**Calculated formation energy and mean nearest-neighbour distance for crystals of four elements**

I calculated the formation energy and mean nearest-neighbour distance of 9 crystals of four elements with r2SCAN, using the unnamed plane-wave code, and collected the results in the following table.

```
crystal,formation energy (eV/atom),mean nearest-neighbour distance (Å)
Li2Cd2Pd3Pt9 (Fmm2),-0.319,2.7253
GaIn2BN4 (Pm),-0.117,1.8015
ZrAsN2Cl (I-4m2),-0.373,2.1272
LiTaGaP3 (Ama2),-0.347,2.4338
ScAlInN3 (Cc),-1.193,1.9714
Zr2Hf2CN3 (Cmmm),-1.762,2.2836
AlGa2In3Sb6 (Cm),-0.218,2.7063
LaAgSO (P4/nmm),-2.238,2.5297
ZnIn2GeO6 (P-6m2),-1.633,1.9524
```

GaIn2BN4 came out with the highest formation energy, -0.117 eV/atom, and LaAgSO with the lowest formation energy, -2.238 eV/atom. The formation energy and the mean nearest-neighbour distance did not appear to be related in any clear way. The 3 crystals that contain gallium had a mean formation energy of -0.227 eV/atom, while the mean for the remaining crystals was -1.253 eV/atom.